The following table holds calculated volume per atom, Young's modulus and Debye temperature for 12 crystals of space group Pm-3m. The calculations used PBEsol and were run in VASP.

```
crystal   volume per atom (Å³)  Young's modulus (GPa)  elastic Debye temperature (K)
Na3AgBr4                 24.81                   33.1                            199
KB6                      10.61                  245.5                            992
Al4P3N                   14.26                  182.3                            657
Ba3GeO                   29.82                   66.8                            234
Sn4TeSe3                 27.46                   73.8                            235
Ni3AgC                   10.81                  181.2                            410
Mg3ZnSe4                 19.78                  105.9                            365
SrMg3O4                  11.89                  218.0                            689
Li8S3O                   13.27                   74.9                            579
Ca3PbSe4                 26.25                   79.0                            277
MgSn3S4                  22.39                   83.7                            310
Sr3CdO4                  15.95                  148.6                            423
```

In most cases, where the volume per atom is larger, the Debye temperature is lower. Compare Al4P3N and Ni3AgC: the first has the larger volume per atom, 14.26 Å³ against 10.81 Å³, but its Debye temperature is higher, 657 K against 410 K. Although the volume per atom of KB6 (10.61 Å³) is close to that of Ni3AgC (10.81 Å³), their Debye temperatures differ clearly, at 992 K and 410 K. A mean volume per atom of 24.50 Å³ is found for the 3 crystals that contain selenium, compared with 17.09 Å³ for the rest. Of the crystals in the table, Ba3GeO has the largest volume per atom, 29.82 Å³, and KB6 the smallest volume per atom, 10.61 Å³.